Calculated maximum atomic spin moment and Fermi velocity of crystals that contain copper

Calculated values of the maximum atomic spin moment and Fermi velocity follow for 16 crystals that contain copper. The method is PBEsol, and the program is GPAW 26.7.0. The structures used here are those relaxed with PBE.

```
crystal   structure  max. spin moment of an atom (μB)  mean Fermi velocity (×10⁵ m/s)
VCuS2         P-3m1                             1.669                           1.339
FeCuSe2        P3m1                             3.046                           1.954
Co2Cu        P4/mmm                             1.765                           2.331
CoNiCu2        Cmmm                             1.643                           2.343
CoNiCu2        P2/m                             1.668                           2.508
TiCu      CsCl type                             0.450                           2.636
NiCuIr         P3m1                             0.447                           2.692
AlCo2Cu        P3m1                             1.671                           2.694
TiCu         P4/mmm                             0.495                           2.755
Co3Cu    Cu3Au type                             1.730                           2.843
CoCu       I4_1/amd                             1.638                           2.884
InCo2Cu        P3m1                             1.790                           2.890
Fe2CoCu        P2/m                             2.505                           2.920
CoNiCu         P3m1                             1.673                           2.929
CoCu        WC type                             1.694                           3.173
Al2CoCu      P4/mmm                             0.301                           4.639
```

The Fermi velocity does not follow the maximum atomic spin moment in any evident way in this table. The highest Fermi velocity belongs to Al2CoCu (4.639 ×10⁵ m/s), the lowest Fermi velocity to VCuS2 (1.339 ×10⁵ m/s). The 11 crystals that contain cobalt have a mean Fermi velocity of 2.923 ×10⁵ m/s. The others have a mean of 2.275 ×10⁵ m/s.